### A table of effective electron mass and minimum direct gap for crystals of four elements

Using VASP with PBE, we calculated the effective electron mass and minimum direct gap of 10 crystals of four elements. The results are tabulated here. Geometry relaxation had been carried out with LDA before these calculations.

```json
[
  {"crystal": "Ba2LaSbS6", "structure": "Fm-3m", "electron mass (mₑ)": 0.3, "minimum direct gap (eV)": 0.49},
  {"crystal": "Cd4HgSeS4", "structure": "I-4m2", "electron mass (mₑ)": 0.1, "minimum direct gap (eV)": 0.74},
  {"crystal": "TiSnPb2O6", "structure": "Pmm2", "electron mass (mₑ)": 0.8, "minimum direct gap (eV)": 2.47},
  {"crystal": "LuAl2BiO6", "structure": "P4/mmm", "electron mass (mₑ)": 0.3, "minimum direct gap (eV)": 3.01},
  {"crystal": "Sr2HfPbO6", "structure": "Fm-3m", "electron mass (mₑ)": 0.3, "minimum direct gap (eV)": 3.03},
  {"crystal": "Cd4SnSeS4", "structure": "I-4m2", "electron mass (mₑ)": 0.2, "minimum direct gap (eV)": 0.99},
  {"crystal": "LaYNb2O8", "structure": "C2", "electron mass (mₑ)": 1.3, "minimum direct gap (eV)": 3.77},
  {"crystal": "SiGeSn2O8", "structure": "I-4", "electron mass (mₑ)": 0.2, "minimum direct gap (eV)": 2.05},
  {"crystal": "Al4InBN6", "structure": "P3m1", "electron mass (mₑ)": 0.5, "minimum direct gap (eV)": 1.42},
  {"crystal": "HfSiSnO6", "structure": "P2", "electron mass (mₑ)": 0.8, "minimum direct gap (eV)": 3.71}
]
```

With 1.3 mₑ, the effective electron mass of LaYNb2O8 is the largest in the set. At the other end, Cd4HgSeS4 has 0.1 mₑ. The data show a tendency for minimum direct gap to be larger where effective electron mass is larger. Compared with SiGeSn2O8, Ba2LaSbS6 has a larger effective electron mass (0.3 mₑ versus 0.2 mₑ) and yet a smaller minimum direct gap (0.49 eV versus 2.05 eV). The 3 crystals that contain sulfur have a mean effective electron mass of 0.2 mₑ, the others 0.6 mₑ.